# Comparing maximum zone-centre phonon frequency without LO shift, elastic constant C11 and elastic constant C13 among crystals that contain ruthenium

Below, 13 crystals that contain ruthenium are compared by their maximum zone-centre phonon frequency without LO shift, elastic constant C11 and elastic constant C13, each calculated with MACE-MPA-0 as implemented in MACE 0.3.16.

| crystal | structure | max. phonon at Γ, no LO shift (cm⁻¹) | C11 (GPa) | C13 (GPa) |
|---|---|---|---|---|
| Sr3Ru2Br2O5 | I4/mmm | 496.48 | 119.6 | 39.96 |
| TiNb2Ru3 | P-3m1 | 201.14 | 239.7 | 163.17 |
| Ru2P3 | P6_3/mmc | 267.31 | 138.1 | 88.76 |
| Fe2NiRu | P4/mmm | 207.82 | 199.8 | 142.08 |
| Al4NiPtRu2 | P4/mmm | 373.40 | 319.4 | 134.67 |
| NbCo3Ru2 | P3m1 | 253.19 | 329.8 | 127.47 |
| Nb2PtRu | P4/mmm | 182.32 | 283.4 | 163.06 |
| BaYCuRuO5 | P4mm | 535.96 | 252.5 | 59.79 |
| EuPdRuAs2 | P4/nmm | 223.36 | 145.8 | 87.28 |
| Al4NiRu | R-3m | 298.42 | 164.9 | 76.06 |
| KBa3Ru2O9 | P6_3/mmc | 739.58 | 106.3 | 34.22 |
| Al6CoNiRu | P3m1 | 295.32 | 166.4 | 78.07 |
| TaRuGe | P4/nmm | 253.33 | 132.2 | 141.69 |

Among these crystals, TiNb2Ru3 has the highest elastic constant C13 at 163.17 GPa, while KBa3Ru2O9 has the lowest at 34.22 GPa. Broadly, crystals with a higher maximum zone-centre phonon frequency without LO shift tend to have a lower elastic constant C13. Still, there are departures from the trend, such as Al4NiPtRu2 and EuPdRuAs2. Here Al4NiPtRu2 has the higher maximum zone-centre phonon frequency without LO shift, at 373.40 cm⁻¹ against 223.36 cm⁻¹, while its elastic constant C13 is higher, at 134.67 GPa against 87.28 GPa. The mean elastic constant C13 is 44.66 GPa among the 3 crystals that contain oxygen and 120.23 GPa among the rest.